**Young's modulus, transverse speed of sound and Poisson's ratio computed for crystals that contain copper**

This section treats 19 crystals that contain copper. The table gives their Young's modulus, transverse speed of sound and Poisson's ratio, each computed with PBEsol in the unnamed code.

```
crystal,structure,Young's modulus (GPa),transverse speed of sound (km/s),Poisson's ratio
InCuTe2,I-42d,55.10,1.9,0.3197
InCu2Au,P-3m1,61.49,1.4,0.4116
CuAg3Ge4P4S4,R3m,69.97,2.3,0.3464
InCuAg2,P-6m2,75.41,1.7,0.3722
CdCu2SiSeO3,Cm,78.53,2.2,0.3774
Y3ScCu4,Im-3m,97.35,2.5,0.3017
Y3CuN,Pm-3m,107.16,2.7,0.3013
Cu4W,I4/m,108.02,1.8,0.4105
ZnCdCu2O4,P4/mmm,115.44,2.4,0.3903
InCu4Ag,F-43m,117.85,2.1,0.3489
Cu2AgRh,P4/mmm,119.57,2.0,0.3893
Cu2AuPd6Sn3,Pmmm,134.64,2.0,0.3653
Ni3CuSn2,P6/mmm,137.21,2.5,0.3277
Al2CuRh,C2/m,158.09,3.0,0.3283
CoCu2,I4/mmm,178.07,2.7,0.3416
Cu2Ru,Immm,178.57,2.5,0.3612
Hf2CoCuGe2,R3m,208.34,2.8,0.2671
TiCuW,P4/nmm,239.18,2.8,0.2982
Al4Co2CuRu,I4/mmm,260.33,3.9,0.2638
```

Crystals with a higher Poisson's ratio mostly have a lower transverse speed of sound. One exception concerns ZnCdCu2O4 and InCuTe2: ZnCdCu2O4 has the higher Poisson's ratio, 0.3903 compared with 0.3197, but its transverse speed of sound, 2.4 km/s, is higher than the 1.9 km/s of InCuTe2. Consider Hf2CoCuGe2 and Al4Co2CuRu. Their Poisson's ratio nearly coincides at 0.2671 and 0.2638, while the transverse speed of sound takes the distinct values 2.8 km/s and 3.9 km/s.